### Minimum direct gap, ionisation energy and surface energy for films with (100) faces

The following minimum direct gap, ionisation energy and surface energy of 10 films with (100) faces come from calculations I ran in VASP with PBEsol.

```
crystal         crystal structure    film  minimum direct gap (eV)  ionisation energy (eV)  surface energy (J/m²)
Ga3In2Sb5(100)               Imm2   8.9 Å                     0.69                   4.587                    0.5
Ga3SbAs2(100)                  C2  18.5 Å                     0.56                   4.716                    0.6
AlInAsP(100)               Pmn2_1  10.2 Å                     0.99                   5.348                    0.7
In2O3(100)                   Pbcn  11.9 Å                     1.00                   5.889                    1.2
ScBS3(100)                  I-4m2   6.8 Å                     0.20                   6.136                    0.5
SnSiO4(100)                Pmn2_1   7.4 Å                     0.57                   6.481                    1.6
Zn2AgBO4(100)               I-42m   7.1 Å                     0.81                   6.540                    1.5
ScTaO4(100)                  Cmmm  13.3 Å                     1.53                   6.752                    1.8
HfSnO4(100)                  Cmmm  13.5 Å                     1.56                   7.519                    1.0
NaMgF3(100)                  Pnma   8.2 Å                     5.85                   8.062                    0.7
```

Where the ionisation energy is higher, the minimum direct gap tends to be larger too. ScBS3(100) and Ga3In2Sb5(100) go against this: ScBS3(100) has the higher ionisation energy of the two (6.136 eV against 4.587 eV), yet its minimum direct gap is smaller (0.20 eV against 0.69 eV).

Taking only the 3 crystals that contain indium, the mean ionisation energy is 5.275 eV, compared with 6.601 eV for all other entries. The ionisation energy ranges from 4.587 eV for Ga3In2Sb5(100) to 8.062 eV for NaMgF3(100).